## Defect formation energy, outward shift of the neighbours and maximum shift of a host atom for a set of sodium vacancies

We report the defect formation energy, outward shift of the neighbours and maximum shift of a host atom of 8 sodium vacancies, calculated at the PBE level with VASP.

```
crystal	crystal structure	defect	defect formation energy (eV)	mean outward shift of neighbours (Å)	max. shift of a host atom (Å)
NaAlSi	Cmme	Na vacancy, −1% biaxial strain in the (110) plane, cell of 23 atoms	0.983	-0.052	0.131
NaPt2	cubic Laves	Na vacancy, cell of 23 atoms	1.235	-0.030	0.098
NaBiTeSe	R3m	Na vacancy, cell of 27 atoms	2.515	0.040	0.089
NaLiNb2O6	R3	Na vacancy, cell of 39 atoms	4.385	0.064	0.088
NaS2	I-42d	Na vacancy (4-fold site), cell of 23 atoms	2.701	0.073	0.325
Na3GdBr6	R3	Na vacancy (site 1 of 3), cell of 29 atoms	4.319	0.082	0.173
Na5C3N6	Im-3m	Na vacancy (site 2 of 2), cell of 27 atoms	3.262	0.196	0.196
Na3ZrF8	Cmcm	Na vacancy (site 2 of 2), cell of 23 atoms	5.721	0.494	1.893
```

In this set, the defect formation energy spans 0.983 eV (the Na vacancy in NaAlSi) to 5.721 eV (the Na vacancy in Na3ZrF8). Crystals with a larger outward shift of the neighbours tend to have a higher defect formation energy as well. The trend does not hold for the Na vacancy in Na5C3N6 and the Na vacancy in NaLiNb2O6. Although the Na vacancy in Na5C3N6 has the larger outward shift of the neighbours (0.196 Å versus 0.064 Å), its defect formation energy of 3.262 eV is lower than the 4.385 eV of the Na vacancy in NaLiNb2O6.

Energies are given for neutral defects, where atoms are exchanged with the pure elements.